**Calculated density, mean nearest-neighbour distance and lattice parameter c of crystals of the CdI2 type**

UPET calculations at the PET-OMat-S level gave the density, mean nearest-neighbour distance and lattice parameter c of 11 crystals of the CdI2 type shown in the table. Unlike the other columns, the mean atomic mass is not calculated but taken from the formula.

| crystal | mean atomic mass (u) | density (g/cm³) | mean nearest-neighbour distance (Å) | c (Å) |
|---|---|---|---|---|
| Li2F | 11.0 | 1.50 | 2.029 | 5.058 |
| Al2Co | 37.6 | 4.58 | 2.459 | 6.093 |
| LiCu2 | 44.7 | 6.09 | 2.574 | 6.368 |
| Al2Ru | 51.7 | 5.70 | 2.564 | 6.257 |
| VFe2 | 54.2 | 7.80 | 2.450 | 6.328 |
| CaGe2 | 61.8 | 4.34 | 2.726 | 5.043 |
| FeMo2 | 82.6 | 9.42 | 2.610 | 2.610 |
| Ag2Cl | 83.7 | 6.94 | 2.793 | 6.037 |
| TaMo2 | 124.3 | 12.50 | 2.760 | 2.806 |
| Ta2N | 125.3 | 15.39 | 2.190 | 4.932 |
| W2Mo | 154.5 | 16.00 | 2.749 | 2.754 |

The mean atomic mass and the density tend to increase together: crystals with a higher mean atomic mass mostly have a higher density. CaGe2 has a higher mean atomic mass than LiCu2 (61.8 u against 44.7 u), but its density is lower (4.34 g/cm³ against 6.09 g/cm³). The lower density of CaGe2 compared with LiCu2 follows from the room its atoms occupy, 23.7 Å³ per atom against 12.2 Å³. This outweighs their higher mean mass. With 16.00 g/cm³, W2Mo has the highest density in the table, while Li2F has the lowest, 1.50 g/cm³. The mean density is 12.64 g/cm³ for the 3 crystals that contain molybdenum and 6.54 g/cm³ for all other crystals in the table.